### Change in volume per atom and maximum gap near the Fermi level of point defects in crystals that contain oxygen

The table below lists the change in volume per atom and maximum gap near the Fermi level of 9 point defects in crystals that contain oxygen, calculated with PBEsol in the unnamed code.

\begin{tabular}{lrrrr}
\hline
crystal & crystal structure & defect & change in volume (\%) & max. gap near the Fermi level (eV) \\
\hline
CaSc2O4 & Cmcm & Cd-doped, cell of 42 atoms & -0.08 & 2.8 \\
CaHgSO & P6\_3mc & In-doped, +1.6\% biaxial strain in the (0001) plane, cell of 32 atoms & 0.14 & 0.3 \\
SnSiO4 & I-4 & 12.5\% F & 8.52 & 1.5 \\
SrSiO3 & cubic perovskite & Bi-doped, cell of 40 atoms & 2.60 & 2.8 \\
Zn2GaNO2 & Cmc2\_1 & Pb-doped, cell of 36 atoms & 3.17 & 0.5 \\
NbAlO4 & C2/m & 16.7\% Ga & 0.99 & 3.6 \\
Ta2O5 & Pmmn & 25\% Cr & -3.81 & 0.4 \\
ZnAg2SiO4 & Pc & In-doped, cell of 32 atoms & 2.92 & 0.3 \\
SiGeO4 & C2 & Cl-doped, cell of 36 atoms & 4.29 & 3.9 \\
\hline
\end{tabular}

The change in volume per atom ranged from -3.81 % for Ta2O5 with 25% Cr to 8.52 % for SnSiO4 with 12.5% F. Sorting the entries by maximum gap near the Fermi level did not bring any order into the change in volume per atom. Of the entries, 4 contain silicon. Their mean change in volume per atom was 4.58 %, against 0.08 % for the others.